## Calculated distance to the site's neighbours and change in volume per atom of point defects in crystals that contain arsenic

The table lists the distance to the site's neighbours and change in volume per atom of 13 point defects in crystals that contain arsenic, calculated with GFN1-xTB in tblite.

```
crystal,crystal structure,defect,mean distance to neighbours (Å),change in volume (%)
AlAs,zinc blende,"Br-doped, cell of 54 atoms",2.855,4.01
In3AsP2,P3m1,25% Se,2.705,3.59
Al2Ga3SbAs4,R3m,"Cd-doped, cell of 30 atoms",2.677,0.72
In2AsP,P3m1,16.7% Si,2.676,0.47
GaAl3As4,C2/m,"6.25% Se, −1.2% biaxial strain in the (11-20) plane",2.676,0.84
Al5GaAs6,Pmm2,"Se-doped, cell of 48 atoms",2.537,1.41
Al6As5P,Pm,"Zn-doped, cell of 24 atoms",2.518,1.19
Al4AsP3,R3m,"Ga-doped, cell of 32 atoms",2.464,0.22
Al5GaAsP5,Cm,6.67% S,2.432,1.42
AlGa2BAs4,P3m1,"Ge-doped, cell of 72 atoms",2.408,0.36
Ga3AlAs4,Pm,"Si-doped, cell of 32 atoms",2.365,0.23
InAs,zinc blende,6.25% Si,2.315,-1.27
AlGa5As6,R3,"C-doped, cell of 24 atoms",2.116,-4.91
```

On the whole, the change in volume per atom is larger where the distance to the site's neighbours is larger. The tendency does not hold for In2AsP with 16.7% Si and Al5GaAsP5 with 6.67% S. Although In2AsP with 16.7% Si has the larger distance to the site's neighbours of the two (2.676 Å, 2.432 Å), its change in volume per atom of 0.47 % is smaller than the 1.42 % of Al5GaAsP5 with 6.67% S.